### Maximum atomic spin moment and volume per atom of crystals of four elements

Here we look at 11 crystals of four elements. For each one, PBE+U calculations in VASP gave the maximum atomic spin moment and volume per atom shown in the table.

```
crystal             max. spin moment of an atom (μB)  volume per atom (Å³)
Ta2Mn2Cr2O9 (C2/c)                              4.62                  12.3
Rb2MgFeF6 (R-3m)                                3.78                  15.6
RbK2MnO3 (C2/m)                                 3.75                  19.6
RbCrAsO4 (P-1)                                  3.75                  17.6
CoAgGe2O6 (C2/c)                                3.07                  12.4
YV3B4O12 (R32)                                  1.90                  10.4
NiHgAs2O7 (C2/c)                                1.81                  15.1
CoNiBi2O6 (C2/c)                                1.75                  11.8
BaVSi2O7 (Cmcm)                                 1.07                  13.7
Rb2NaVO4 (P2_1/m)                               0.00                  18.8
Ba2ScVO6 (Fm-3m)                                0.00                  13.4
```

The largest volume per atom in the table belongs to RbK2MnO3 (19.6 Å³), the smallest to YV3B4O12 (10.4 Å³). Sorting by volume per atom does not sort the crystals by maximum atomic spin moment in any clear way, so the two seem unrelated in this table. Averaged over the 4 crystals that contain rubidium, the volume per atom is 17.9 Å³. The remaining crystals average 12.7 Å³.